# Point defects in crystals that contain cadmium: maximum gap near the Fermi level, change in volume per atom and distance to the site's neighbours

The table lists the maximum gap near the Fermi level, change in volume per atom and distance to the site's neighbours of 8 point defects in crystals that contain cadmium. All values were calculated with PBEsol in GPAW.

```
crystal    crystal structure                                                              defect  max. gap near the Fermi level (eV)  change in volume (%)  mean distance to neighbours (Å)
Zn2CdSeS2               P3m1                                          Li-doped, cell of 24 atoms                                 1.1                -2.935                           2.4160
CdTe             zinc blende                                          Si-doped, cell of 32 atoms                                 0.5                -1.800                           2.5324
MgCdTe2                  R3m  Zn-doped, −2% biaxial strain in the (0001) plane, cell of 28 atoms                                 1.3                -0.817                           2.6324
ZnCd2HgS4               P3m1                                          Al-doped, cell of 32 atoms                                 0.8                -0.569                           2.3015
Cd4Te3Se                 R3m                                          Sb-doped, cell of 32 atoms                                 0.4                 0.915                           2.7435
Cd4TeSeS2              I-42m                                           I-doped, cell of 32 atoms                                 0.5                 1.448                           2.9783
Cd2SeS                  P3m1                                                            11.1% Cl                                 0.6                 1.806                           2.7855
CdHg2Te3                Imm2                                          Bi-doped, cell of 30 atoms                                 0.3                 2.434                           3.0258
```

In most cases, the distance to the site's neighbours is larger where the change in volume per atom is larger. This is a tendency, not a rule. Al-doped ZnCd2HgS4 is an exception. Its change in volume per atom is larger than that of Si-doped CdTe (-0.569 % against -1.800 %). Yet its distance to the site's neighbours is smaller: 2.3015 Å against 2.5324 Å. The distance to the site's neighbours is largest for Bi-doped CdHg2Te3 and smallest for Al-doped ZnCd2HgS4. The values are 3.0258 Å and 2.3015 Å. Of the crystals listed, 5 contain tellurium. On average their distance to the site's neighbours is 2.7825 Å. The other crystals average 2.5010 Å.